The following table contains the minimum direct gap, mean nearest-neighbour distance and ionisation energy of 14 films with (110) faces. All values are calculated, using AM05 in SIESTA.

```
crystal       crystal structure                     film  minimum direct gap (eV)  mean nearest-neighbour distance (Å)  ionisation energy (eV)
HfO2(110)              I4_1/amd                    5.7 Å                    4.114                                1.949                    6.62
MgF2(110)                rutile                   16.4 Å                    5.767                                1.991                    8.48
ZrNF(110)          half-Heusler                    7.3 Å                    3.349                                2.087                    5.10
InN(110)            zinc blende                    5.4 Å                    0.907                                2.112                    5.09
Li2ClF(110)              P4/mmm                    7.1 Å                    6.692                                2.156                    7.14
YSc2N3(110)              I4/mmm                    4.6 Å                    0.259                                2.156                    2.63
ZnCl2(110)                I-42d                    8.3 Å                    3.874                                2.233                    7.53
GaAs(110)           zinc blende                   10.0 Å                    1.155                                2.459                    4.80
ZnSnSb2(110)              I-42d                    8.8 Å                    0.662                                2.698                    4.42
NaBr(110)             rock salt                    6.3 Å                    3.687                                2.953                    5.49
CsTlI2(110)                   –  11 Å, Tl at the surface                    2.816                                3.522                    5.56
CsKI2(110)                    –   11 Å, K at the surface                    3.610                                3.573                    5.04
CsRbI2(110)                   –  11 Å, Rb at the surface                    3.689                                3.653                    4.93
CsI(110)                      –  11 Å, Cs at the surface                    3.891                                3.743                    4.80
```

A higher ionisation energy generally goes together with a larger minimum direct gap in this table. The tendency does not hold for CsTlI2(110) and CsI(110). Although the ionisation energy of CsTlI2(110) is higher (5.56 eV, compared with 4.80 eV), its minimum direct gap of 2.816 eV is smaller than the 3.891 eV of CsI(110). The same departure is seen for ZrNF(110) relative to CsRbI2(110). Although ZrNF(110) has the higher ionisation energy (5.10 eV against 4.93 eV for CsRbI2(110)), its minimum direct gap, 3.349 eV, is smaller than that of CsRbI2(110), which is 3.689 eV. Of the crystals in the table, Li2ClF(110) has the largest minimum direct gap (6.692 eV) and YSc2N3(110) the smallest (0.259 eV). InN(110) and CsKI2(110) have nearly the same ionisation energy (5.09 eV and 5.04 eV) but clearly different values of the minimum direct gap (0.907 eV and 3.610 eV).